### Calculated band gap, electron affinity and ionisation energy of films that contain sulfur

For 17 films that contain sulfur, the band gap, electron affinity and ionisation energy given below were calculated with revPBE using GPAW. The calculations start from structures that had already been relaxed with PBEsol.

| crystal | crystal structure | film | band gap (eV) | electron affinity (eV) | ionisation energy (eV) |
|---|---|---|---|---|---|
| MgZn2CdS4(11-20) | P3m1 | 3.9 Å | 3.19 | 3.06 | 6.3 |
| Zn4SeS3(11-20) | P3m1 | 7.7 Å | 2.67 | 3.33 | 6.0 |
| CdZnS2(11-20) | P3m1 | 7.9 Å | 2.30 | 3.80 | 6.1 |
| MgZnHgS3(11-20) | P3m1 | 6.0 Å | 2.09 | 3.76 | 5.8 |
| Zn2TeS(11-20) | R3m | 8.1 Å | 2.00 | 3.38 | 5.4 |
| ZrSO(001) | P2_13 | 11.4 Å | 1.99 | 2.62 | 4.6 |
| MgZn2HgS4(11-20) | P3m1 | 9.8 Å | 1.95 | 3.90 | 5.9 |
| AgGaS2(110) | I-42d | 10.0 Å | 1.79 | 4.06 | 5.8 |
| ZnHgS2(11-20) | P3m1 | 7.9 Å | 1.69 | 4.13 | 5.8 |
| GaCuSO(11-20) | P3m1 | 3.5 Å | 1.60 | 3.72 | 5.3 |
| Mg2ZnS3(11-20) | P-3m1 | 9.1 Å | 1.16 | 3.74 | 4.9 |
| PbS(001) | rock salt | 8.8 Å | 0.95 | 3.28 | 4.2 |
| AlGaS3(100) | C2/m | 22.7 Å | 0.95 | 5.14 | 6.1 |
| Ge3Sn3Te3SeS2(010) | Cm | 6.2 Å | 0.60 | 3.69 | 4.3 |
| WSnTe2S2(110) | Imm2 | 5.4 Å | 0.54 | 4.46 | 5.0 |
| CaYAsS(110) | P4/mmm | 8.5 Å | 0.41 | 3.41 | 3.8 |
| NiS2(110) | Pa-3 | 3.9 Å | 0.17 | 5.17 | 5.3 |

The ionisation energy ranges from 3.8 eV for CaYAsS(110) to 6.3 eV for MgZn2CdS4(11-20). A larger band gap tends to go with a higher ionisation energy, although not in every case. Zn2TeS(11-20) has a larger band gap than AlGaS3(100) (2.00 eV against 0.95 eV), yet its ionisation energy is lower, at 5.4 eV against 6.1 eV. Averaged over the 8 crystals that contain zinc, the ionisation energy is 5.8 eV, compared with 4.9 eV for the remaining entries.